For 16 crystals of two elements, the cohesive energies were calculated with Hartree-Fock using VASP, and the results are gathered in the following table. The calculations start from crystal structures that had already been relaxed with r2SCAN+rVV10. The mean atomic mass listed in the table is not a result of the calculations but follows directly from the chemical formula.

| crystal | cohesive energy (eV/atom) | mean atomic mass (u) |
|---|---|---|
| BeC2 (rutile) | 3.8 | 11.01 |
| MoSe2 (R3m) | 0.7 | 84.63 |
| ZnS (Cmcm) | 1.6 | 48.72 |
| CdS (Cmcm) | 1.4 | 72.23 |
| PbS (P4/nmm) | 1.6 | 119.63 |
| MgS (Cmcm) | 2.6 | 28.18 |
| BN (Fmm2) | 4.9 | 12.41 |
| CS2 (rutile) | 2.2 | 25.38 |
| BN (wurtzite) | 4.7 | 12.41 |
| MgC2 (rutile) | 3.7 | 16.11 |
| CO2 (P4_2/mnm) | 3.5 | 14.67 |
| PbS (Cmcm) | 1.7 | 119.63 |
| CO2 (rutile) | 3.5 | 14.67 |
| SrO (P4/nmm) | 3.0 | 51.81 |
| BP (P6_3/mmc) | 3.1 | 20.89 |
| CO2 (Pbcn) | 3.5 | 14.67 |

The highest cohesive energy in the table is found for BN (Fmm2), namely 4.9 eV/atom, and the lowest for MoSe2, namely 0.7 eV/atom. As a rough tendency, rather than a strict rule, the mean atomic mass is lower for those crystals whose cohesive energy is higher. The comparison between PbS (Cmcm) and CdS does not fit this picture. The cohesive energy of PbS (Cmcm) is 1.7 eV/atom, higher than the 1.4 eV/atom of CdS, but the mean atomic mass of PbS (Cmcm) is higher, at 119.63 u compared with 72.23 u. Likewise, MgC2 has a higher cohesive energy than CO2 (P4_2/mnm), with 3.7 eV/atom as opposed to 3.5 eV/atom, but its mean atomic mass is higher: 16.11 u for MgC2 and 14.67 u for CO2 (P4_2/mnm). Taken as a group, the 3 crystals that contain boron show a mean cohesive energy of 4.2 eV/atom, compared with 2.5 eV/atom for the others.